Below are the mean nearest-neighbour distance and density of states near the Fermi level of 11 crystals of space group P-6m2. They were calculated with PBEsol. The program was Quantum ESPRESSO.

\begin{tabular}{lrr}
\hline
crystal & mean nearest-neighbour distance (Å) & DOS within 0.2 eV of the Fermi level (states/eV per atom) \\
\hline
InAg2Au & 2.882 & 0.25 \\
Sr2Y2P2C & 2.724 & 0.20 \\
Ni2TeSe & 2.517 & 0.62 \\
CoPd2RuGe2 & 2.485 & 0.82 \\
Fe5Ni & 2.379 & 1.33 \\
Co2PBr & 2.316 & 0.51 \\
Ti4AlSiC2 & 2.260 & 0.38 \\
Zr2HfNbN4 & 2.231 & 0.36 \\
ZrNb2MoN4 & 2.176 & 0.38 \\
TaCrMo2N4 & 2.120 & 0.46 \\
TaVN2 & 2.112 & 0.09 \\
\hline
\end{tabular}

The mean nearest-neighbour distance ranges from 2.112 Å for TaVN2 to 2.882 Å for InAg2Au. Knowing the density of states near the Fermi level of a crystal here says little about its mean nearest-neighbour distance.